The following table summarizes the gap between filled and empty levels and defect formation energy of 9 point defects in crystals that contain carbon, as calculated with GPAW 26.7.0 at the PBE level.

```
crystal      crystal structure                                                                    defect  gap between filled and empty levels (eV)  defect formation energy (eV)
SnC                     P6_3mc                                         Sn interstitial, cell of 37 atoms                                      0.26                          7.51
TiSiC2                     R3m                                        C-on-Si antisite, cell of 28 atoms                                      1.11                          4.27
Si4GeC5                    R3m                          Si-on-C antisite (site 3 of 5), cell of 40 atoms                                      0.12                          4.14
Cs2CdFeC6N6              Fm-3m                                         C-on-N antisite, cell of 32 atoms                                      0.00                          3.77
GeC                   wurtzite                                               C vacancy, cell of 47 atoms                                      0.00                          3.63
Si5PbC6                   P3m1                                 C vacancy (site 3 of 6), cell of 35 atoms                                      0.00                          2.55
HfSn3C4                  P-43m                                          O interstitial, cell of 33 atoms                                      1.29                         -0.94
SiSnC2                  P6_3mc                                       Si-on-Sn antisite, cell of 32 atoms                                      1.13                         -2.12
BaCd2SeC                  P3m1  O interstitial, −1% biaxial strain in the (0001) plane, cell of 31 atoms                                      0.00                         -2.85
```

The defect formation energy does not vary in any systematic way with the gap between filled and empty levels for these crystals. The highest defect formation energy in the table is found for the Sn interstitial in SnC (7.51 eV), and the lowest for the O interstitial in BaCd2SeC (-2.85 eV). Although the C-on-Si antisite in TiSiC2 and the Si-on-Sn antisite in SiSnC2 have nearly equal values of the gap between filled and empty levels, 1.11 eV and 1.13 eV, the defect formation energy is 4.27 eV for the C-on-Si antisite in TiSiC2 and -2.12 eV for the Si-on-Sn antisite in SiSnC2.

The defects are considered in the neutral state, with energies given for exchange of atoms with the pure elements.